## Crystals of four elements and their calculated densities of states near the Fermi level

Below are the densities of states near the Fermi level of 9 crystals of four elements. They were calculated with PBEsol. The program was Quantum ESPRESSO 7.5. The structures used here were not relaxed with the same method. Their relaxation had been done with LDA. The column for mean atomic mass needs no calculation. It is taken from the chemical formula.

```
crystal             mean atomic mass (u)  DOS within 0.2 eV of the Fermi level (states/eV per atom)
Sr2NbPbO6 (P4/mmm)                  57.1                                                      0.059
Mn3PtIrMo3 (Pm)                    105.0                                                      1.167
Mn3AuIrMo3 (Pm)                    105.2                                                      1.060
Ba6ZrSnO2 (P4/mmm)                 106.6                                                      1.167
Cd4HgRh2Si (R3m)                   110.5                                                      0.377
LiCdAu2Pd4 (Pmmm)                  117.4                                                      0.409
Ba2SbPTe6 (Fm-3m)                  119.3                                                      0.682
TaCuRh3W (R3m)                     122.8                                                      1.042
LiCdAu2Pt4 (Pmmm)                  161.7                                                      0.498
```

Knowing the density of states near the Fermi level of a crystal here says little about its mean atomic mass. 3 crystals in the table contain cadmium. Their mean density of states near the Fermi level is 0.428 states/eV per atom. The mean for the other crystals is 0.863 states/eV per atom.